# Films with (10-10) faces that contain nitrogen: density of states near the Fermi level and work function

For this table I ran SIESTA with PBEsol on 12 films with (10-10) faces that contain nitrogen and took their density of states near the Fermi level and work function from the output. I should mention that the geometries were relaxed beforehand with PBE.

| crystal | crystal structure | film | DOS within 0.2 eV of the Fermi level (states/eV per atom) | work function (eV) |
|---|---|---|---|---|
| Zr2TiN3(10-10) | – | 8 Å, Ti at the surface | 0.4 | 2.6 |
| ZrN(10-10) | – | 8 Å, Zr at the surface | 0.4 | 2.7 |
| NbN(10-10) | NiAs type | 7.7 Å | 0.5 | 3.1 |
| Zr2NbN3(10-10) | P-3m1 | 8.4 Å | 0.6 | 3.2 |
| Ti4Al2CN(10-10) | P-3m1 | 13.1 Å | 0.7 | 3.2 |
| Zr2AlN(10-10) | P6_3/mmc | 14.1 Å | 0.6 | 3.3 |
| ZrHf2CN2(10-10) | P-3m1 | 5.6 Å | 0.5 | 3.5 |
| Zr2TaN3(10-10) | – | 8 Å, Ta at the surface | 0.3 | 3.5 |
| Ti3CN2(10-10) | P-3m1 | 10.5 Å | 0.4 | 3.5 |
| TaNbN2(10-10) | P-3m1 | 7.6 Å | 0.5 | 3.9 |
| AlW2N(10-10) | P6_3/mmc | 9.8 Å | 0.5 | 4.3 |
| MoN(10-10) | P6_3/mmc | 12.4 Å | 0.5 | 4.7 |

Of all the crystals here, MoN(10-10) has the largest work function, 4.7 eV, and Zr2TiN3(10-10) the smallest work function, 2.6 eV. Work function and density of states near the Fermi level don't seem to be connected here in any obvious way. The 6 crystals that contain zirconium have a mean work function of 3.1 eV. For the others it is 3.8 eV.